### Change in volume per atom and density of states near the Fermi level for point defects in crystals that contain hafnium

Here we look at 9 point defects in crystals that contain hafnium. For each one, the table gives the change in volume per atom and density of states near the Fermi level, calculated with HSE06 using the unnamed code.

```
crystal     crystal structure                      defect  change in volume (%)  DOS within 0.4 eV of the Fermi level (states/eV per atom)
Hf4Co7Ge6               Im-3m  Ti-doped, cell of 34 atoms                −0.947                                                       0.44
Hf3Si2                 P4/mbm                    4.17% Nb                −0.719                                                       0.49
ZrHf2C2                  R-3m   N-doped, cell of 35 atoms                −0.572                                                       0.39
HfNi2Si2               I4/mmm  Mn-doped, cell of 25 atoms                 0.134                                                       0.34
Hf5Si3               P6_3/mcm                       5% Zr                 0.181                                                       0.36
HfC                 rock salt                      3.7% F                 0.403                                                       0.12
HfSi2                    Cmcm  Sn-doped, cell of 30 atoms                 1.847                                                       0.22
HfN                 rock salt                    12.5% Cd                 1.893                                                       0.24
HfNb3Mo2N6               P3m1                     16.7% O                 3.938                                                       0.31
```

The density of states near the Fermi level runs from 0.12 states/eV per atom for HfC with 3.7% F up to 0.49 states/eV per atom for Hf3Si2 with 4.17% Nb. Crystals with a higher density of states near the Fermi level mostly have a smaller change in volume per atom. Here is one case that does not fit: the density of states near the Fermi level is 0.31 states/eV per atom for HfNb3Mo2N6 with 16.7% O and 0.12 states/eV per atom for HfC with 3.7% F, while the change in volume per atom is 3.938 % for HfNb3Mo2N6 with 16.7% O and 0.403 % for HfC with 3.7% F, so HfNb3Mo2N6 with 16.7% O has the larger change in volume per atom of the two.